The table lists the maximum shift of a host atom, gap between filled and empty levels and defect formation energy of 10 oxygen vacancies in crystals that contain oxygen, calculated with r2SCAN in VASP 6.6.1.

| crystal | crystal structure | defect | max. shift of a host atom (Å) | gap between filled and empty levels (eV) | defect formation energy (eV) |
|---|---|---|---|---|---|
| TiO2 | P2_1/c | O vacancy (3-fold site), cell of 23 atoms | 0.19 | 0.076 | 0.03 |
| Au2O3 | Fdd2 | O vacancy (2-fold site), cell of 29 atoms | 0.21 | 0.858 | 0.65 |
| NaSbO2 | C2/c | O vacancy, cell of 31 atoms | 0.30 | 1.017 | 3.97 |
| CsSbP2O8 | P-3 | O vacancy (4-fold site), cell of 35 atoms | 0.12 | 3.261 | 4.12 |
| Mg3In2SiO8 | Cm | O vacancy (site 6 of 8), cell of 27 atoms | 0.49 | 1.719 | 5.19 |
| K2MoO4 | spinel | O vacancy, cell of 27 atoms | 0.29 | 1.954 | 5.27 |
| MgZnO2 | R3m | O vacancy (next to 3 Mg and 1 Zn), cell of 27 atoms | 0.29 | 2.367 | 5.89 |
| ZrHf2TiO8 | I-42m | O vacancy (4-fold site), cell of 23 atoms | 0.22 | 0.780 | 6.01 |
| Al3GaO6 | R3 | O vacancy (site 2 of 2), cell of 39 atoms | 0.52 | 4.349 | 6.08 |
| HfSiO4 | I4_1/amd | O vacancy, cell of 35 atoms | 0.23 | 3.512 | 6.26 |

Where the defect formation energy is higher, the gap between filled and empty levels is usually larger as well. The tendency does not hold for the O vacancy in ZrHf2TiO8 and the O vacancy in CsSbP2O8. Although the O vacancy in ZrHf2TiO8 has the higher defect formation energy, 6.01 eV compared with 4.12 eV, its gap between filled and empty levels of 0.780 eV is smaller than the 3.261 eV of the O vacancy in CsSbP2O8. The highest defect formation energy in the table belongs to the O vacancy in HfSiO4, at 6.26 eV. The lowest defect formation energy belongs to the O vacancy in TiO2, at 0.03 eV. The O vacancy in ZrHf2TiO8 and the O vacancy in Al3GaO6 match closely in defect formation energy (6.01 eV, 6.08 eV) but not in gap between filled and empty levels (0.780 eV, 4.349 eV).